Here are calculated values for 9 crystals of space group P4mm, covering band gaps, obtained with r2SCAN+rVV10 using VASP 6.6.1. These calculations start from structures that had already been relaxed with r2SCAN. The mean atomic mass given in the table is derived from the formula alone.

```
crystal    mean atomic mass (u)  band gap (eV)
TaAlRhRu                 102.98            0.0
Ca4InBi                   80.69            0.0
Ga3Cu3Sn2                 79.65            0.0
NiPtSi2                   77.49            0.0
YCd2PC                    71.34            0.3
SrCaHf2O6                 58.07            4.2
NbInAg2O5                 55.94            0.2
SrCaZr2O6                 40.61            3.8
SrCaTi2O6                 31.94            2.3
```

Along SrCaTi2O6 2.3 eV, SrCaZr2O6 3.8 eV, SrCaHf2O6 4.2 eV, where a single element is replaced by the next one down its group, the band gap grows steadily. On the whole, a larger band gap goes along with a lower mean atomic mass in this set. The trend breaks for SrCaHf2O6 relative to SrCaTi2O6, where a larger band gap (4.2 eV rather than 2.3 eV) comes with a mean atomic mass that is higher, namely 58.07 u rather than 31.94 u. For the 3 crystals that contain strontium, the mean band gap is 3.4 eV. The rest of the table averages 0.1 eV.